Calculated formation energy and band gap of crystals of space group R-3m that contain sulfur

The table lists the formation energy and band gap of 11 crystals of space group R-3m that contain sulfur, calculated with PBE in CP2K 2026.2. Unlike the other columns, the mean atomic mass requires no calculation beyond the formula.

```
crystal    formation energy (eV/atom)  band gap (eV)  mean atomic mass (u)
HgPb3S4                        -0.421            0.6                118.80
NaInS2                         -0.919            1.8                 50.48
Mg6CdS7                        -1.291            1.9                 34.48
Ge5Se4S                        -0.247            0.0                 71.11
Mg2TeS                         -0.997            0.2                 52.07
Cs2Al2SO3                      -2.196            3.4                 49.98
Li2Pd3C8S                       1.507            0.0                 32.95
Li2Pd3SO8                      -0.769            0.0                 35.23
CrAuS2                         -0.599            0.8                 78.27
Mg6HgS7                        -1.194            0.9                 40.77
Pb7Se3S4                       -0.561            0.5                129.68
```

Of all entries, Li2Pd3C8S reaches the highest formation energy (1.507 eV/atom), while Cs2Al2SO3 shows the lowest (-2.196 eV/atom). In general, the band gap falls as the formation energy rises, although not in every case. The tendency does not hold between HgPb3S4 and Li2Pd3SO8: the formation energy is -0.421 eV/atom for HgPb3S4 and -0.769 eV/atom for Li2Pd3SO8, but the band gap is 0.6 eV for HgPb3S4 and 0.0 eV for Li2Pd3SO8, so HgPb3S4 has the larger band gap. Another exception involves CrAuS2 and Mg2TeS. The formation energy of CrAuS2 is higher than that of Mg2TeS, at -0.599 eV/atom versus -0.997 eV/atom, but its band gap of 0.8 eV is larger than the 0.2 eV of Mg2TeS.